We calculated the change in volume per atom and distance to the site's neighbours of 6 fluorine-doped crystals that contain hydrogen with r2SCAN, running the calculations in VASP. The table gathers the results.

| crystal | crystal structure | defect | change in volume (%) | mean distance to neighbours (Å) |
|---|---|---|---|---|
| CsH | CsCl type | F-doped, cell of 32 atoms | -1.258 | 3.249 |
| AcH2 | fluorite | F-doped, cell of 48 atoms | 0.197 | 2.604 |
| LuH2 | fluorite | F-doped, cell of 24 atoms | 2.041 | 2.256 |
| NbH2 | fluorite | F-doped, cell of 24 atoms | 4.856 | 2.221 |
| TiH2 | fluorite | F-doped, cell of 24 atoms | 4.341 | 2.028 |
| Na2PHO4 | P2_1 | F-doped, cell of 32 atoms | 5.512 | 1.666 |

Sort the rows by distance to the site's neighbours and the change in volume per atom mostly drops as you go, so a larger distance to the site's neighbours usually means a smaller change in volume per atom. The trend breaks for F-doped NbH2 and F-doped TiH2: F-doped NbH2 has a larger distance to the site's neighbours (2.221 Å, against 2.028 Å for F-doped TiH2), but the change in volume per atom of F-doped NbH2 is larger, at 4.856 % against 4.341 %. Start by finding the ends of the range. F-doped Na2PHO4 has the largest change in volume per atom in the table, 5.512 %, and F-doped CsH has the smallest change in volume per atom, -1.258 %.